For 15 crystals that contain zirconium, formation energy, volume per atom and net spin moment per atom were computed. The method was PBE+U, and the program was VASP. The table shows the results.

| crystal | formation energy (eV/atom) | volume per atom (Å³) | net moment per atom (μB) |
|---|---|---|---|
| ZrFeO3 (R-3) | -2.89 | 12.2 | 0.000 |
| ZrMnO3 (R3c) | -3.12 | 12.5 | 0.000 |
| ZrMnAgO4 (Imma) | -2.35 | 13.5 | 0.000 |
| ZrFeAgF7 (Cmcm) | -3.06 | 14.6 | 0.400 |
| ZrMnInF7 (Cmcm) | -3.35 | 15.8 | 0.500 |
| Gd2Zr3Ge3 (Amm2) | -0.73 | 22.1 | 1.858 |
| ZrTlFeF7 (Cmcm) | -3.28 | 15.5 | 0.400 |
| Sr2ZrMnO6 (Fm-3m) | -3.12 | 12.8 | 0.000 |
| ZrMnPb2O6 (P4mm) | -2.26 | 13.6 | 0.300 |
| Ba2ZrVO6 (I4/mmm) | -3.31 | 13.9 | 0.100 |
| Zr2VF11 (Ibam) | -3.76 | 14.2 | 0.143 |
| Zr3CoO4F6 (Fm-3m) | -3.53 | 11.3 | 0.000 |
| Ba4Zr3VO12 (P4/mmm) | -3.51 | 14.6 | 0.050 |
| ZrFe2O5 (Cmcm) | -2.49 | 12.8 | 0.000 |
| Ba4ZrMn3O12 (R-3m) | -2.83 | 13.8 | 0.150 |

- Crystals with a larger net spin moment per atom mostly have a larger volume per atom as well.
- Compare ZrMnPb2O6 and Ba4Zr3VO12. For ZrMnPb2O6, the net spin moment per atom is 0.300 μB, for Ba4Zr3VO12 it is 0.050 μB. So the net spin moment per atom of ZrMnPb2O6 is larger. But the volume per atom of ZrMnPb2O6, 13.6 Å³, is smaller than that of Ba4Zr3VO12, 14.6 Å³.
- For the 10 crystals that contain oxygen, the net spin moment per atom averages 0.060 μB. For the remaining crystals it averages 0.660 μB.